## A look at the minimum optical phonon frequency and volume per atom of crystals that contain strontium

Using LAMMPS 22 Jul 2025 and rigid-ion Morse, I worked out the minimum optical phonon frequency and volume per atom of 11 crystals that contain strontium. The results are gathered in the table. The mean atomic mass in the table follows from the formula alone, not from any calculation.

| crystal | structure | min. optical phonon at Γ (cm⁻¹) | mean atomic mass (u) | volume per atom (Å³) |
|---|---|---|---|---|
| SrSc2TiO6 | R32 | -202 | 32.1 | 12.8 |
| SrZrAl2O6 | R32 | -228 | 32.9 | 10.4 |
| SrZrFe2O6 | R32 | -238 | 38.7 | 11.4 |
| SrSc2SnO6 | R32 | -184 | 39.2 | 12.8 |
| Sr3Ti2SnO9 | P4/mmm | 96 | 41.4 | 12.5 |
| Sr2MgSn2O7 | P-42_1m | -113 | 45.7 | 17.6 |
| Sr2ZrSnO6 | I4/m | -45 | 48.1 | 13.7 |
| BaSrZr2O6 | Imm2 | 14 | 50.3 | 14.5 |
| Sr2SnO4 | I4/mmm | 89 | 51.1 | 15.0 |
| Sr6SnO8 | Fm-3m | 78 | 51.5 | 17.6 |
| BaSr3O4 | Pm-3m | 78 | 58.0 | 18.0 |

The highest minimum optical phonon frequency in the table belongs to Sr3Ti2SnO9, at 96 cm⁻¹, and the lowest to SrZrFe2O6, at -238 cm⁻¹. I see a general tendency for the mean atomic mass to be higher when the minimum optical phonon frequency is higher. It is a tendency, not a law. The tendency does not hold for Sr3Ti2SnO9 compared with BaSrZr2O6. Although the minimum optical phonon frequency of Sr3Ti2SnO9 is higher (96 cm⁻¹ against 14 cm⁻¹), its mean atomic mass, 41.4 u, is lower than the 50.3 u of BaSrZr2O6. I found another exception in SrSc2TiO6 and SrZrFe2O6. Although SrSc2TiO6 has the higher minimum optical phonon frequency of the two, -202 cm⁻¹ versus -238 cm⁻¹, its mean atomic mass is lower: 32.1 u against 38.7 u for SrZrFe2O6. In the phonon table, a negative frequency marks an imaginary one, and it tells me that the structure is not stable in this form.